Set out below are the formation energy, bulk modulus and volume per atom of 12 crystals that contain germanium. Every value was calculated with UPET 0.3.1, using PET-OMat-S.

| crystal | structure | formation energy (eV/atom) | bulk modulus (GPa) | volume per atom (Å³) |
|---|---|---|---|---|
| CoGe | CsCl type | −0.03 | 146.0 | 12.5 |
| Si7Ge3Sn4 | Imm2 | 0.12 | 59.9 | 25.2 |
| Ca6SiGeN2 | Fm-3m | −0.70 | 54.4 | 22.3 |
| Ge4SnTe4S | R3m | −0.16 | 29.8 | 27.9 |
| Co3Ni4Ge4 | P3m1 | −0.18 | 166.1 | 12.4 |
| Si5Ge7 | C2 | 0.18 | 61.6 | 20.2 |
| ScTaPd2Ge2 | R3m | −0.55 | 130.4 | 18.8 |
| SrEuSiGe3 | Imm2 | −0.48 | 47.7 | 24.3 |
| Si5GeP2N6 | Pm | −0.60 | 146.1 | 13.5 |
| AlNi4Ge3 | Im-3m | −0.20 | 135.4 | 12.7 |
| Si3Ge5Sn2 | C2 | 0.05 | 58.4 | 24.7 |
| Zn3SiGe2C3S3 | P31c | −0.03 | 110.0 | 15.1 |

On the whole, crystals with a larger volume per atom have a lower bulk modulus, though the tendency is not without exceptions. Compare Si7Ge3Sn4 with Ca6SiGeN2: the volume per atom is larger for Si7Ge3Sn4 (25.2 Å³, against 22.3 Å³), whereas the bulk modulus is higher (59.9 GPa, against 54.4 GPa). At 166.1 GPa, the bulk modulus of Co3Ni4Ge4 is the highest in the table, whereas that of Ge4SnTe4S, at 29.8 GPa, is the lowest.